Using PBE+U in SIESTA 5.4.2, I worked out the volume per atom and minimum direct gap for 14 crystals that contain lithium, and these calculated values make up the table below.

| crystal | volume per atom (Å³) | minimum direct gap (eV) |
|---|---|---|
| Li8HfO6 (R-3) | 9.19 | 5.3 |
| Li8TiO6 (R-3) | 8.68 | 3.8 |
| Li8SnO6 (R-3) | 9.28 | 3.5 |
| Li2H2SO (Pm) | 11.42 | 3.5 |
| Li2TaNbO6 (R3) | 10.92 | 3.4 |
| Li2TaNbO6 (R-3) | 10.92 | 2.9 |
| LiInW2O8 (P2) | 12.12 | 2.9 |
| LiCoO2 (R-3m) | 8.27 | 2.6 |
| Li2NiP2O7 (Imma) | 12.26 | 1.9 |
| LiCoSeO (R3m) | 12.88 | 1.7 |
| Li2NbVO6 (R-3) | 10.18 | 1.6 |
| Li2NbBiO6 (R-3) | 11.93 | 1.2 |
| Li2PtP2O7 (Imma) | 12.94 | 0.9 |
| Li2PdP2O7 (Imma) | 12.90 | 0.9 |

On the whole, crystals with a larger volume per atom have a smaller minimum direct gap, although the pattern is not perfect. Li2H2SO and LiCoO2 are a case where the tendency fails, since Li2H2SO has the larger volume per atom (11.42 Å³ compared with 8.27 Å³) but a minimum direct gap that is larger (3.5 eV compared with 2.6 eV). Taking the 3 crystals that contain phosphorus on their own gives a mean minimum direct gap of 1.2 eV, while the rest of the table averages 2.9 eV.